Each of the 15 crystals that contain tin in the table was calculated with r2SCAN+D3(BJ) in VASP, and the rows give the resulting elastic constant C11, shear modulus and volume per atom.

| crystal | structure | C11 (GPa) | shear modulus (GPa) | volume per atom (Å³) |
|---|---|---|---|---|
| CaSnO3 | cubic perovskite | 347.06 | 96 | 12.888 |
| BaSnO3 | cubic perovskite | 311.04 | 107 | 14.073 |
| SnC | zinc blende | 222.35 | 92 | 16.034 |
| Si2SnC | I-42d | 209.52 | 80 | 16.764 |
| SnAs | rock salt | 172.35 | 41 | 23.257 |
| HfSnS4 | P3m1 | 144.74 | 24 | 22.721 |
| SnSb | rock salt | 144.66 | 32 | 28.308 |
| SnS2 | R-3m | 136.63 | 23 | 22.976 |
| SnSeS | P3m1 | 124.11 | 21 | 24.547 |
| SnSe2 | R-3m | 111.07 | 18 | 26.272 |
| CdSnAs2 | I-42d | 80.61 | 26 | 27.926 |
| MgSnAs2 | I-42d | 77.58 | 25 | 27.167 |
| SnTe2 | R-3m | 68.72 | 12 | 31.857 |
| SnCl4 | P-43m | 12.74 | 5 | 29.959 |
| SnI4 | P-43m | 9.01 | 4 | 46.633 |

As a rule, where the elastic constant C11 is higher, the volume per atom is smaller. Compare SnSb with SnSe2: although SnSb has the higher elastic constant C11, 144.66 GPa as opposed to 111.07 GPa, its volume per atom (28.308 Å³) is larger than that of SnSe2 (26.272 Å³). For SnS2 136.63 GPa, SnSe2 111.07 GPa, SnTe2 68.72 GPa, each step down the group brings a decrease in elastic constant C11. Of all crystals in the table, CaSnO3 has the highest elastic constant C11, at 347.06 GPa, and SnI4 the lowest, at 9.01 GPa.